This file holds maximum shift of a host atom, maximum gap near the Fermi level and defect formation energy for 16 point defects in crystals that contain tungsten. The values come from rev-vdW-DF2 calculations run in VASP.

```
crystal     crystal structure                                                                        defect  max. shift of a host atom (Å)  max. gap near the Fermi level (eV)  defect formation energy (eV)
WMoSe4                   C2/m                                            Mo-on-W antisite, cell of 24 atoms                           0.01                                 0.9                        -0.390
WMoTe2Se2                P3m1                                    Se vacancy (next to 3 W), cell of 23 atoms                           0.14                                 0.4                         3.387
WMoTe4                  P-6m2                                             Li interstitial, cell of 25 atoms                           0.14                                 0.6                        -0.034
WMoO6                      Pm                                            Mo-on-W antisite, cell of 32 atoms                           0.03                                 1.4                         0.569
WMoS4                   P-6m2  W-on-Mo antisite, +1.6% biaxial strain in the (0001) plane, cell of 24 atoms                           0.01                                 0.7                         0.187
WMo3Te4S4                  Pm                                     S vacancy (site 1 of 4), cell of 23 atoms                           0.13                                 0.3                         3.728
WMoSe2S2                P-6m2                                            Se-on-W antisite, cell of 24 atoms                           0.13                                 0.4                         5.612
W3MoS8                   Pmm2                               S-on-W antisite (site 1 of 3), cell of 24 atoms                           0.07                                 0.3                         5.689
WTe2                 P6_3/mmc                                                  Te vacancy, cell of 23 atoms                           0.24                                 0.2                         2.836
WTeSe                   P-6m2                                           Se-on-Te antisite, cell of 24 atoms                           0.04                                 0.7                        -0.821
W3MoTe8                  Pmm2                              Mo-on-W antisite (site 2 of 3), cell of 24 atoms                           0.01                                 0.8                        -0.624
W2Se3S                   P3m1                     Se-on-W antisite (next to 3 S and 3 Se), cell of 24 atoms                           0.17                                 0.4                         5.186
W2TeSe3                  P3m1                                           Se-on-Te antisite, cell of 24 atoms                           0.03                                 0.9                        -0.907
WMoSe3S                  P3m1                                    Se vacancy (site 2 of 3), cell of 23 atoms                           0.10                                 0.6                         2.927
WMo3S8                   Pmm2                                     S vacancy (site 1 of 4), cell of 23 atoms                           0.05                                 0.4                         3.364
W3MoTe3Se5               P3m1                                    Te vacancy (site 1 of 3), cell of 35 atoms                           0.24                                 0.5                         1.924
```

- Crystals with a larger maximum gap near the Fermi level mostly have a smaller maximum shift of a host atom. There are exceptions.
- The trend does not hold for the Te vacancy in W3MoTe3Se5 and the S-on-W antisite in W3MoS8. Maximum gap near the Fermi level: 0.5 eV for the Te vacancy in W3MoTe3Se5, 0.3 eV for the S-on-W antisite in W3MoS8. Maximum shift of a host atom: 0.24 Å for the Te vacancy in W3MoTe3Se5, 0.07 Å for the S-on-W antisite in W3MoS8. So the Te vacancy in W3MoTe3Se5 has the larger maximum gap near the Fermi level, but its maximum shift of a host atom is larger.
- The Li interstitial in WMoTe4 and the S vacancy in WMo3S8 also break the trend. Maximum gap near the Fermi level: 0.6 eV for the Li interstitial in WMoTe4, 0.4 eV for the S vacancy in WMo3S8. Maximum shift of a host atom: 0.14 Å for the Li interstitial in WMoTe4, 0.05 Å for the S vacancy in WMo3S8. So the Li interstitial in WMoTe4 has the larger maximum gap near the Fermi level but the larger maximum shift of a host atom.

The defects listed have no charge. Their energies use the pure elements as the source and sink of atoms.